This table gives 16 crystals that contain gallium and their elastic constant C44 and elastic constant C33. All values come from PBE calculations run in Quantum ESPRESSO.

| crystal | structure | C44 (GPa) | C33 (GPa) |
|---|---|---|---|
| Ga4BiSb3 | P-4m2 | 28 | 58.6 |
| Al2GaInSb4 | P-42m | 33 | 68.5 |
| GaAlSb2 | P-4m2 | 37 | 75.5 |
| GaSb | wurtzite | 23 | 99.0 |
| GaIn2As3 | P3m1 | 25 | 102.0 |
| GaInP2 | P-4m2 | 50 | 104.7 |
| Ga2AsP | P-4m2 | 57 | 113.3 |
| AlGa4P5 | I-4 | 64 | 125.8 |
| Y2GaInN4 | P-42m | 41 | 148.8 |
| GaP | wurtzite | 41 | 173.8 |
| AlGaIn2O6 | P-6m2 | 98 | 275.8 |
| GaInN2 | P3m1 | 59 | 283.6 |
| ScGaN2 | P4/mmm | 149 | 295.3 |
| YSc2GaN4 | P4/mmm | 127 | 340.9 |
| AlGaO3 | R32 | 97 | 380.3 |
| Ga2MoO6 | P4_2/mnm | 83 | 398.2 |

The elastic constant C44 ranges from 23 GPa for GaSb to 149 GPa for ScGaN2. Most crystals with a higher elastic constant C33 also show a higher elastic constant C44. Ga2MoO6 and ScGaN2 are an exception. Ga2MoO6 has the higher elastic constant C33 (398.2 GPa against 295.3 GPa). Yet its elastic constant C44 is lower, at 83 GPa against 149 GPa.